### Computed values of elastic constant C44, Young's modulus and elastic constant C11 in crystals that contain tellurium

Each row of the table is one of 7 crystals that contain tellurium. The columns hold elastic constant C44, Young's modulus and elastic constant C11. These were obtained from calculations with rVV10 in the unnamed code.

| crystal | structure | C44 (GPa) | Young's modulus (GPa) | C11 (GPa) |
|---|---|---|---|---|
| Hf3TiTe8 | R-3m | 5.04 | 33 | 69 |
| Sc2PbTe4 | R-3m | 13.92 | 44 | 65 |
| PTeI | P3m1 | 13.87 | 44 | 73 |
| Sc2SnTe4 | R-3m | 14.03 | 44 | 66 |
| Sc2GeTe4 | R-3m | 14.88 | 49 | 72 |
| TiMoTe4 | P-6m2 | 11.27 | 49 | 91 |
| Sc2Ge2Te5 | P-3m1 | 16.96 | 52 | 75 |

Sorting by Young's modulus gives a rough picture of the elastic constant C44. Crystals with a higher Young's modulus mostly also have a higher elastic constant C44. The tendency does not hold for every pair. For TiMoTe4, the Young's modulus is higher than for Sc2SnTe4 (49 GPa and 44 GPa), but the elastic constant C44 is lower (11.27 GPa and 14.03 GPa).

For Sc2Ge2Te5, the elastic constant C44 is 16.96 GPa. No other crystal in the table reaches this value. At the other end, Hf3TiTe8 has the lowest elastic constant C44, 5.04 GPa. Averaged over the 4 crystals that contain scandium, the elastic constant C44 is 14.95 GPa. Averaged over the others, it is 10.06 GPa. Going down the group in the series Sc2GeTe4 14.88 GPa, Sc2SnTe4 14.03 GPa, Sc2PbTe4 13.92 GPa, the elastic constant C44 decreases at every step.